### Band gap and mean nearest-neighbour distance across crystals of space group R-3m that contain phosphorus, computed values

For 9 crystals of space group R-3m that contain phosphorus we computed the band gap and mean nearest-neighbour distance with LDA in SIESTA 5.4.2, and the results are collected in the table. Unlike the other columns, the mean atomic mass needs no calculation. It follows from the formula.

| crystal | band gap (eV) | mean nearest-neighbour distance (Å) | mean atomic mass (u) |
|---|---|---|---|
| Sr3P2O8 | 5.819 | 1.75 | 35 |
| GaP | 0.748 | 2.28 | 50 |
| GeP | 0.000 | 2.35 | 52 |
| Li4PCl | 0.583 | 2.41 | 16 |
| SnP | 0.000 | 2.54 | 75 |
| AlInP2 | 0.000 | 2.57 | 51 |
| Mg6As3P | 0.515 | 2.61 | 40 |
| Cd6As3P | 0.000 | 2.65 | 93 |
| K4ZnP2 | 0.997 | 2.77 | 41 |

A lower mean atomic mass is usually found in the crystals with a larger band gap, although not in every case. Compare GaP with Mg6As3P. Although GaP has a larger band gap (0.748 eV versus 0.515 eV), its mean atomic mass is higher (50 u versus 40 u).